Here we give the formation energy, density and volume per atom for 7 crystals of space group I4mm. These are calculated values, obtained with SCAN in VASP 6.6.1. Unlike the other columns, the mean atomic mass comes from the formula alone, not from the calculations.

| crystal | formation energy (eV/atom) | density (g/cm³) | mean atomic mass (u) | volume per atom (Å³) |
|---|---|---|---|---|
| LaYMgO4 | −3.5205 | 5.9 | 45 | 12.67 |
| LaMgScO4 | −3.3436 | 5.3 | 39 | 12.19 |
| HfTiCrN3 | −1.6268 | 8.8 | 53 | 10.09 |
| YScInN3 | −1.3379 | 6.2 | 48 | 12.96 |
| ScAlGaN3 | −1.2076 | 5.2 | 31 | 9.79 |
| SrMg2InGe | −0.4892 | 4.3 | 65 | 25.19 |
| SrMg2AlIn | −0.3014 | 3.5 | 56 | 26.50 |

SrMg2AlIn and HfTiCrN3 mark the lower and upper limits of the density, with 3.5 g/cm³ and 8.8 g/cm³ respectively. Crystals with a higher density tend to have a lower formation energy, though not without exceptions. Compare HfTiCrN3 and LaYMgO4. The density of HfTiCrN3 (8.8 g/cm³) is higher than that of LaYMgO4 (5.9 g/cm³), but the formation energy of HfTiCrN3 (−1.6268 eV/atom) is higher than that of LaYMgO4 (−3.5205 eV/atom). Although the density of LaMgScO4 (5.3 g/cm³) is close to that of ScAlGaN3 (5.2 g/cm³), their formation energy differs clearly, at −3.3436 eV/atom and −1.2076 eV/atom.